We calculated the band gap, density and net spin moment per atom of 7 crystals that contain iodine with r2SCAN+rVV10, using VASP, and collect the results here.

| crystal | band gap (eV) | density (g/cm³) | net moment per atom (μB) |
|---|---|---|---|
| FeI2 (CdI2 type) | 0.0 | 5.511 | 0.00 |
| NiIClO8 (R3) | 2.1 | 3.896 | 0.18 |
| VMoP2I2 (P-6m2) | 0.0 | 5.205 | 0.50 |
| Cr2SI2O (Pmm2) | 0.6 | 4.842 | 1.00 |
| Cr2SeI2O (Pmm2) | 0.2 | 5.145 | 1.00 |
| Cr2TeI2O (Pmm2) | 0.0 | 5.438 | 1.03 |
| MnI2 (CdI2 type) | 2.0 | 5.064 | 1.67 |

In general, crystals with a larger band gap have a lower density, although the relation is only approximate. Compare MnI2 and Cr2SI2O. The band gap is larger for MnI2 (2.0 eV against 0.6 eV), but the density of MnI2 is higher (5.064 g/cm³ against 4.842 g/cm³), contrary to the trend. Along Cr2SI2O 4.842 g/cm³, Cr2SeI2O 5.145 g/cm³, Cr2TeI2O 5.438 g/cm³, where one element moves down its group and the rest stays the same, the density goes up at every step.